**Table of mean nearest-neighbour distance and band gap for films with (11-20) faces**

For 9 films with (11-20) faces, mean nearest-neighbour distance and band gap were computed using PBE in the unnamed plane-wave code, and the results are collected below.

```
crystal           crystal structure                   film  mean nearest-neighbour distance (Å)  band gap (eV)
CdHgS2(11-20)                   R3m                  6.3 Å                                2.504            1.3
In4Sb2PN(11-20)                   –  8 Å, N at the surface                                2.426            0.0
Ga4SbAsP2(11-20)                R3m                 10.2 Å                                2.421            0.7
GaAlP2(11-20)                   R3m                  5.8 Å                                2.358            0.6
In2CS(11-20)                    R3m                  7.7 Å                                2.263            0.5
ZrHf3CN3(11-20)                 R3m                  8.1 Å                                2.186            0.0
TaVC2(11-20)                      –  9 Å, V at the surface                                2.085            0.0
HfNbW2C3(11-20)                 R3m                  4.7 Å                                2.081            0.0
MoN(11-20)                 P6_3/mmc                  4.3 Å                                2.072            0.0
```

Broadly, where the mean nearest-neighbour distance is larger, the band gap is larger too. Not every pair fits. In4Sb2PN(11-20) has 2.426 Å for the mean nearest-neighbour distance and In2CS(11-20) has 2.263 Å, but the band gap of In4Sb2PN(11-20) (0.0 eV) is smaller than that of In2CS(11-20) (0.5 eV). For In4Sb2PN(11-20) the mean nearest-neighbour distance is 2.426 Å and for Ga4SbAsP2(11-20) it is 2.421 Å, nearly equal. The band gap, however, is 0.0 eV for In4Sb2PN(11-20) and 0.7 eV for Ga4SbAsP2(11-20).